Calculated minimum direct gaps of crystals of space group C2/m that contain oxygen

The following table gives the minimum direct gaps of 12 crystals of space group C2/m that contain oxygen, as calculated in GPAW with LDA. All calculations used structures that had been relaxed beforehand with PBEsol. The mean atomic mass is taken from the formula of each crystal and was not calculated.

| crystal | minimum direct gap (eV) | mean atomic mass (u) |
|---|---|---|
| Sc2Si2O7 | 4.48 | 23.5 |
| Mg5ZnO6 | 3.84 | 23.6 |
| Si3GeO8 | 3.80 | 23.7 |
| LiGaSiO4 | 3.50 | 24.1 |
| TiO2 | 2.97 | 26.6 |
| ScAlCu2O4 | 2.09 | 32.9 |
| V2CdO6 | 2.14 | 34.5 |
| Nb2O5 | 2.84 | 38.0 |
| ScGaCu2O4 | 1.40 | 38.2 |
| NbCuO3 | 1.17 | 40.9 |
| ScInCu2O4 | 1.27 | 43.9 |
| Ba2LaTaO6 | 3.69 | 69.1 |

- The minimum direct gap ranges from 1.17 eV for NbCuO3 to 4.48 eV for Sc2Si2O7.
- The minimum direct gap and the mean atomic mass mostly move in opposite directions. A crystal with a larger minimum direct gap usually has a lower mean atomic mass.
- One exception: Ba2LaTaO6 has a larger minimum direct gap than ScAlCu2O4 (3.69 eV against 2.09 eV), while the mean atomic mass of Ba2LaTaO6 is higher (69.1 u against 32.9 u).
- The 4 crystals that contain copper have a mean minimum direct gap of 1.48 eV. For the others, the mean is 3.41 eV.
- The series ScAlCu2O4 2.09 eV, ScGaCu2O4 1.40 eV, ScInCu2O4 1.27 eV replaces one element by the next one down its group. The minimum direct gap decreases at every step.